Calculated density of states near the Fermi level, distance to the site's neighbours and change in volume per atom for titanium-doped crystals that contain cobalt

I ran PBEsol calculations in VASP 6.6.1 for 6 titanium-doped crystals that contain cobalt, and the table collects the resulting density of states near the Fermi level, distance to the site's neighbours and change in volume per atom.

| crystal | crystal structure | defect | DOS within 0.4 eV of the Fermi level (states/eV per atom) | mean distance to neighbours (Å) | change in volume (%) |
|---|---|---|---|---|---|
| TaNbCo6 | P4/mmm | Ti-doped, cell of 32 atoms | 1.10 | 2.512 | -0.6 |
| TaCo6Mo | P4/mmm | Ti-doped, cell of 32 atoms | 0.96 | 2.514 | -0.7 |
| TaCo3Ni3Mo | Amm2 | Ti-doped, cell of 32 atoms | 0.79 | 2.530 | -0.6 |
| NbCo2 | cubic Laves | Ti-doped, cell of 24 atoms | 1.49 | 2.766 | -0.5 |
| TaNbCo4 | F-43m | Ti-doped, cell of 24 atoms | 1.45 | 2.768 | -0.5 |
| Lu2Al8Co | P4/mmm | Ti-doped, cell of 33 atoms | 0.33 | 2.863 | -1.9 |

At the top end of the density of states near the Fermi level column sits Ti-doped NbCo2 with 1.49 states/eV per atom. At the bottom end sits Ti-doped Lu2Al8Co with 0.33 states/eV per atom. If you compare changes in volume per atom and densities of states near the Fermi level, the crystals with the larger changes in volume per atom mostly also have the higher densities of states near the Fermi level. Ti-doped TaCo3Ni3Mo and Ti-doped TaCo6Mo are a case where the trend breaks. Although Ti-doped TaCo3Ni3Mo has the larger change in volume per atom, at -0.6 % versus -0.7 %, its density of states near the Fermi level is lower, at 0.79 states/eV per atom versus 0.96 states/eV per atom. The mean density of states near the Fermi level is 1.35 states/eV per atom for the 3 crystals that contain niobium and 0.69 states/eV per atom for all the others.